This entry collects 7 crystals that contain germanium. For each one, the elastic constant C44, formation energy and elastic constant C12 were calculated with MACE-MPA-0, and the runs were done in MACE 0.3.16.

| crystal | structure | C44 (GPa) | formation energy (eV/atom) | C12 (GPa) |
|---|---|---|---|---|
| RuGe | P2_13 | 119.36 | −0.2903 | 137.44 |
| Co4SiGe3 | R3 | 82.69 | −0.2938 | 125.74 |
| Ti2GeSnO6 | P4/mmm | 60.97 | −2.2066 | 118.80 |
| Co2Ni2SiGe | P-6m2 | 55.44 | −0.3049 | 221.08 |
| GaCo2Pt2Ge | P-6m2 | 19.20 | −0.2288 | 268.28 |
| GeSn | R-3m | 15.42 | 0.0418 | 33.78 |
| SiGePb | P3m1 | 12.14 | 0.2751 | 38.99 |

As a rough rule in this set, the higher the elastic constant C44, the lower the formation energy, with some pairs breaking the pattern. A case that breaks the pattern is RuGe. Its elastic constant C44 of 119.36 GPa is higher than the 60.97 GPa of Ti2GeSnO6, and yet its formation energy, at −0.2903 eV/atom, is higher than the −2.2066 eV/atom of Ti2GeSnO6. At 0.2751 eV/atom, SiGePb tops the table in formation energy, while Ti2GeSnO6 sits at the bottom with −2.2066 eV/atom.